Minimum direct gap, ionisation energy, electron affinity and mean nearest-neighbour distance of films that contain antimony

This table holds minimum direct gap, ionisation energy, electron affinity and mean nearest-neighbour distance for 17 films that contain antimony. The values come from PBE calculations run in VASP.

```
crystal	crystal structure	film	minimum direct gap (eV)	ionisation energy (eV)	electron affinity (eV)	mean nearest-neighbour distance (Å)
AlInSbN(11-20)	R3m	3.9 Å	1.531	5.168	3.7	2.0875
KSbO3(11-20)	R-3	11.0 Å	2.270	6.276	4.0	2.1208
Ga5Sb2As2P(100)	Imm2	4.2 Å	1.474	5.132	3.8	2.4444
Al4SbAs3(11-20)	R3m	4.1 Å	1.924	5.486	3.7	2.4494
AlGaSbAs(010)	Cm	8.4 Å	1.199	4.931	3.9	2.5187
Ga3Sb2P(100)	I-4m2	8.5 Å	0.337	4.542	4.2	2.5272
Al3Sb2As(11-20)	P3m1	4.3 Å	1.710	5.286	3.7	2.5359
Ga2SbAs(010)	Pmc2_1	14.6 Å	0.178	4.446	4.3	2.5455
Al2GaSb2As(11-20)	P3m1	6.4 Å	0.320	4.948	4.8	2.5779
In5SbAsP3(11-20)	R3m	6.5 Å	0.697	5.021	4.4	2.6161
ZnSb(001)	Pbca	12.3 Å	0.591	4.492	4.2	2.6373
KSbS2(001)	C2/c	14.8 Å	1.444	4.763	3.3	2.6380
Li3Sb(0001)	P6_3/mmc	16.7 Å	1.547	3.107	2.4	2.6826
In3Sb2As(100)	Imm2	4.6 Å	1.403	4.897	3.7	2.7070
Li2AgSb(100)	Cmcm	12.1 Å	0.429	3.346	2.9	2.7582
InSb(10-10)	wurtzite	12.2 Å	0.478	4.544	4.1	2.8440
Na3Sb(0001)	P6_3/mmc	19.1 Å	0.485	2.843	2.4	3.1248
```

The mean nearest-neighbour distance and the ionisation energy tend to move in opposite directions: a larger mean nearest-neighbour distance usually comes with a lower ionisation energy. Compare In3Sb2As(100) with Ga2SbAs(010). With 2.7070 Å, In3Sb2As(100) has a larger mean nearest-neighbour distance than Ga2SbAs(010) (2.5455 Å), and still its ionisation energy of 4.897 eV is higher than that of Ga2SbAs(010), which is 4.446 eV. For the mean nearest-neighbour distance, the two ends of the table are AlInSbN(11-20) at 2.0875 Å and Na3Sb(0001) at 3.1248 Å. For Li3Sb(0001) and In3Sb2As(100) the mean nearest-neighbour distance is almost the same, 2.6826 Å and 2.7070 Å, but the ionisation energies differ clearly, at 3.107 eV and 4.897 eV.